The numbers below are calculated, not measured. They give electron affinity and band gap for 6 films that contain nitrogen, from PBE0 runs in the unnamed code. The structures were relaxed first, with PBE. These calculations used them as they were.

| crystal | crystal structure | film | electron affinity (eV) | band gap (eV) |
|---|---|---|---|---|
| ScAl3Ga2N6(010) | C2/m | 8.9 Å | 3.9 | 2.01 |
| Y2ScInN4(100) | I4/mmm | 9.5 Å | 2.3 | 1.98 |
| YSc2N3(010) | C2/m | 14.8 Å | 1.8 | 1.79 |
| In4P3N(11-20) | R3m | 10.2 Å | 4.2 | 1.76 |
| ScN(001) | rock salt | 20.3 Å | 2.9 | 1.59 |
| YScInN3(100) | Imm2 | 10.0 Å | 3.1 | 1.45 |

There is no clear trend between electron affinity and band gap in these crystals. The band gap ranges from 1.45 eV for YScInN3(100) to 2.01 eV for ScAl3Ga2N6(010).